Recorded below are the density and minimum direct gap of 14 crystals of three elements. Every value was calculated with AM05 using SIESTA.

| crystal | structure | density (g/cm³) | minimum direct gap (eV) |
|---|---|---|---|
| LuTlSe2 | R-3m | 8.1 | 1.9 |
| HfWO5 | C2/m | 7.4 | 2.0 |
| ScTlSe2 | R-3m | 6.6 | 1.1 |
| B3Sb2As | I-4m2 | 5.8 | 0.9 |
| Cd4Te3Se | R3m | 5.8 | 0.4 |
| CuBiS2 | I-42d | 5.8 | 0.4 |
| AlCoO3 | R-3 | 5.2 | 1.0 |
| AlGa2Sb3 | I-4m2 | 5.0 | 0.4 |
| CuAsSe2 | I-42d | 4.9 | 0.5 |
| K2PtI6 | Fm-3m | 4.8 | 0.2 |
| Ga4AsP3 | Amm2 | 4.4 | 1.3 |
| Be2TeS | P-4m2 | 4.1 | 1.7 |
| BaMg2P2 | P-3m1 | 3.3 | 1.8 |
| KMgSb | P4/nmm | 3.2 | 1.4 |

The largest minimum direct gap belongs to HfWO5 (2.0 eV) and the smallest to K2PtI6 (0.2 eV). As far as this table goes, the minimum direct gap does not follow the density in any clear way.